Calculated values of density and band gap for crystals of space group Cm that contain oxygen

Calculations with r2SCAN, performed in VASP, yield the density and band gap of the 10 crystals of space group Cm that contain oxygen listed below. No calculation enters the mean atomic mass, which is given by the formula of each crystal.

| crystal | mean atomic mass (u) | density (g/cm³) | band gap (eV) |
|---|---|---|---|
| HfIn2SiO7 | 49.8 | 6.12 | 3.364 |
| Zn2Al3GaO8 | 29.2 | 4.89 | 2.934 |
| ScGaIn2O6 | 44.0 | 5.65 | 2.587 |
| MgVAsO6 | 27.4 | 3.72 | 2.518 |
| MgVPO6 | 22.5 | 3.19 | 2.463 |
| Ta3NbO10 | 56.8 | 6.81 | 2.359 |
| MgVSbO6 | 32.6 | 4.65 | 2.114 |
| MgCdO2 | 42.2 | 5.04 | 1.440 |
| Mg2CuGeO4 | 31.1 | 5.03 | 0.000 |
| TiW2MoO8 | 53.3 | 7.95 | 0.000 |

A higher density goes, as a rule, with a higher mean atomic mass. An exception is Zn2Al3GaO8 compared with MgVSbO6. Although Zn2Al3GaO8 has the higher density, 4.89 g/cm³ against 4.65 g/cm³, its mean atomic mass of 29.2 u is lower than the 32.6 u of MgVSbO6. The atoms of MgVSbO6 take up more room than those of Zn2Al3GaO8, at 11.6 Å³ against 9.9 Å³ per atom. This is the reason why MgVSbO6 is less dense despite its heavier atoms. The density increases throughout the series MgVPO6 3.19 g/cm³, MgVAsO6 3.72 g/cm³, MgVSbO6 4.65 g/cm³, whose members differ only by one element descending its group.